# Band gaps across crystals of space group Pm

Here we have 9 crystals of space group Pm, and the table gives their band gaps as we calculate them with rev-vdW-DF2 in Quantum ESPRESSO 7.5. We work out the mean atomic mass from the formula, so it isn't a result of the calculations.

```
crystal	mean atomic mass (u)	band gap (eV)
WSiAs2O8	40.81	2.134
WSiSb2O8	48.62	1.996
WSiBi2O8	63.16	1.673
W3MoTe2SeS5	95.16	0.827
WMo3Te5Se3	112.22	0.722
Sn4Te2Se3S3	88.59	0.000
MoSn3Te2Se6	98.43	0.000
Hg3SnTeSe3	135.62	0.000
PtWTe2Se2	132.01	0.000
```

The table shows a clear tendency. Crystals whose mean atomic mass is higher mostly have a band gap that is smaller. One exception shows up with WMo3Te5Se3 and Sn4Te2Se3S3: WMo3Te5Se3 has the higher mean atomic mass (112.22 u against 88.59 u), and still its band gap is larger, 0.722 eV against 0.000 eV. Group the 6 crystals that contain selenium together, and their mean band gap comes to 0.258 eV. The rest come to 1.934 eV. In the series WSiAs2O8 2.134 eV, WSiSb2O8 1.996 eV, WSiBi2O8 1.673 eV, one element moves down its group, and the band gap drops at every step.